Mean nearest-neighbour distance and density in crystals of space group C2/m that contain ruthenium

For this comparison I took 9 crystals of space group C2/m that contain ruthenium and calculated their mean nearest-neighbour distance and density with PBEsol, using VASP.

<table>
<tr><th>crystal</th><th>mean nearest-neighbour distance (Å)</th><th>density (g/cm³)</th></tr>
<tr><td>Ru3Sb4</td><td>2.6305</td><td>9.591</td></tr>
<tr><td>RhRu5</td><td>2.6381</td><td>12.575</td></tr>
<tr><td>Ca2LaRuO6</td><td>2.0741</td><td>5.054</td></tr>
<tr><td>Ca2YRuO6</td><td>2.0509</td><td>4.769</td></tr>
<tr><td>AlRuSb2O6</td><td>1.9393</td><td>6.668</td></tr>
<tr><td>Ni3RuSi8</td><td>2.3376</td><td>5.174</td></tr>
<tr><td>Ca2ScRuO6</td><td>2.0290</td><td>4.528</td></tr>
<tr><td>PtRu2</td><td>2.6147</td><td>15.836</td></tr>
<tr><td>CoRu3</td><td>2.5553</td><td>11.995</td></tr>
</table>

The mean nearest-neighbour distance and the density largely move in step: the larger the one, the higher the other, as a rule. The tendency does not hold for Ca2LaRuO6 compared with AlRuSb2O6. Although the mean nearest-neighbour distance of Ca2LaRuO6 is larger (2.0741 Å against 1.9393 Å), its density, 5.054 g/cm³, is lower than the 6.668 g/cm³ of AlRuSb2O6.

Consider Ca2ScRuO6 4.528 g/cm³, Ca2YRuO6 4.769 g/cm³, Ca2LaRuO6 5.054 g/cm³. Each step swaps one element for the next one down its group, and each step brings a rise in density. The 4 crystals that contain oxygen have a mean density of 5.255 g/cm³, the others one of 11.034 g/cm³. I find Ru3Sb4 and PtRu2 close in mean nearest-neighbour distance (2.6305 Å and 2.6147 Å) but well apart in density (9.591 g/cm³ and 15.836 g/cm³).